Crystals of space group P-4m2 and their minimum direct gaps

Using GPAW at the rSCAN level, we obtain the minimum direct gaps for 9 crystals of space group P-4m2. The table below summarizes them. We take the crystal structures from relaxations carried out beforehand with r2SCAN. Unlike the other columns, the mean atomic mass requires no calculation, since the formula determines it.

| crystal | minimum direct gap (eV) | mean atomic mass (u) |
|---|---|---|
| Cd2TeSe | 0.87 | 107.85 |
| SiGe3 | 0.89 | 61.49 |
| AlAgTe2 | 1.02 | 97.51 |
| SiC3 | 2.17 | 16.03 |
| LuNbO4 | 2.36 | 55.31 |
| LaNbO4 | 2.40 | 49.30 |
| YNbO4 | 2.49 | 40.97 |
| ScNbO4 | 2.56 | 33.64 |
| NbAlO4 | 2.60 | 30.65 |

NbAlO4 shows the largest minimum direct gap in the table (2.60 eV), while Cd2TeSe shows the smallest (0.87 eV). The table shows a general tendency for the mean atomic mass to drop as the minimum direct gap grows. Compare YNbO4 with SiC3. The minimum direct gap of YNbO4 is larger (2.49 eV against 2.17 eV), while its mean atomic mass is higher (40.97 u against 16.03 u). The 5 crystals that contain niobium have a mean minimum direct gap of 2.48 eV, the others one of 1.24 eV. The series ScNbO4 2.56 eV, YNbO4 2.49 eV, LaNbO4 2.40 eV changes only one element, moving down its group, and the minimum direct gap drops at each step.